Crystals that contain oxygen and their calculated minimum direct gap and volume per atom

Calculations with revPBE in the unnamed code provide the minimum direct gap and volume per atom of the 9 crystals that contain oxygen compiled below. With revPBE, calculated volumes generally exceed measured values slightly, which makes the densities slightly too low.

```
crystal          structure  minimum direct gap (eV)  volume per atom (Å³)
SrBe3O4              P-62c                    4.229                 10.63
CaBe3O4              P-62c                    3.997                 10.21
AlSbO3    cubic perovskite                    1.186                 10.80
BaBe3O4              P-62c                    4.516                 11.24
SnO2              P4_2/nmc                    0.766                 12.18
HfO2                rutile                    3.928                 13.05
SiO2                C222_1                    5.646                 16.16
AlBiO3    cubic perovskite                    1.991                 11.11
KLaHf2O6            P4/mmm                    3.540                 14.40
```

The volume per atom of SiO2, 16.16 Å³, is the largest volume per atom in the set. At the other end lies CaBe3O4, with 10.21 Å³. Sorting the crystals by volume per atom does not produce any clear ordering in minimum direct gap.